Formation energy and band gap of crystals of space group C2/m

This page collects the calculated formation energy and band gap of 14 crystals of space group C2/m, obtained with optB88-vdW in SIESTA.

| crystal | formation energy (eV/atom) | band gap (eV) |
|---|---|---|
| TaCu | 0.27 | 0.00 |
| MnBiTe3 | -0.08 | 0.00 |
| Ni3Sn2Sb2 | -0.08 | 0.00 |
| Ni3Sn4 | -0.12 | 0.00 |
| TaNb4As5 | -0.25 | 0.00 |
| NaLi2Bi3S6 | -0.98 | 1.42 |
| MnCl2 | -1.36 | 1.85 |
| NbS2Cl2 | -1.38 | 1.21 |
| CdSnO3 | -1.52 | 0.45 |
| Hf3Nb3C2N4 | -1.53 | 0.00 |
| TaNbV2O8 | -2.96 | 0.00 |
| TiO2 | -3.50 | 2.74 |
| ZrO2 | -3.78 | 4.28 |
| HfO2 | -3.87 | 4.81 |

- TaCu tops the table in formation energy with 0.27 eV/atom, while HfO2 is at the bottom with -3.87 eV/atom.
- Where the band gap is larger, the formation energy is usually lower.
- NaLi2Bi3S6 and TaNbV2O8 are an exception. With 1.42 eV against 0.00 eV, NaLi2Bi3S6 has the larger band gap, yet its formation energy of -0.98 eV/atom is higher than the -2.96 eV/atom of TaNbV2O8.
- Of the crystals, 5 contain oxygen. Their mean formation energy is -3.13 eV/atom, against -0.61 eV/atom for the others.
- Down the group, the formation energy falls step by step: TiO2 -3.50 eV/atom, ZrO2 -3.78 eV/atom, HfO2 -3.87 eV/atom.

These calculations say nothing about whether each crystal can be made, and some of them have only been proposed on paper.